### Films that contain gallium, calculated electron affinity and band gap

Calculations with PBE in GPAW 26.7.0 gave the electron affinity and band gap shown here. The set covers 14 films that contain gallium. Relaxation of the structures preceded these runs and used r2SCAN.

```
crystal           crystal structure    film  electron affinity (eV)  band gap (eV)
GaP(110)                zinc blende   5.8 Å                    4.90           0.50
Ga3Sb2P(010)                   Imm2   6.2 Å                    4.55           0.16
Al2GaSb2As(010)                Imm2  19.1 Å                    4.24           0.53
Al2GaAs3(11-20)                P3m1  10.1 Å                    4.23           0.85
Ga3Sb2As(010)                  Imm2  12.7 Å                    4.19           0.37
AlGaBAs3(11-20)                P3m1   5.8 Å                    4.09           0.34
GaN(110)                zinc blende   6.4 Å                    4.06           1.69
AlGa2SbAs2(100)               I-4m2   8.2 Å                    3.97           0.78
AlGa3P2N2(010)                   Cm   8.8 Å                    3.92           1.41
AlGa2N3(100)                   Imm2   6.3 Å                    3.76           1.96
GaAlSb2(010)                 Pmc2_1   7.5 Å                    3.75           0.83
Al4GaAs5(010)                    Cm   4.0 Å                    3.66           1.92
AlGaIn2P4(010)                   Cm   4.0 Å                    3.49           2.03
AlGaInAs3(11-20)               P3m1   4.1 Å                    3.42           1.81
```

Top of the range in electron affinity: GaP(110), 4.90 eV. Bottom: AlGaInAs3(11-20), 3.42 eV. In most cases, where the electron affinity is larger, the band gap is smaller. Compare Al2GaSb2As(010) and AlGaBAs3(11-20). Al2GaSb2As(010) has the larger electron affinity, 4.24 eV against 4.09 eV. Its band gap, 0.53 eV, is still larger than the 0.34 eV of AlGaBAs3(11-20). AlGaBAs3(11-20) and GaN(110) nearly match in electron affinity (4.09 eV, 4.06 eV). In band gap they are well apart (0.34 eV, 1.69 eV).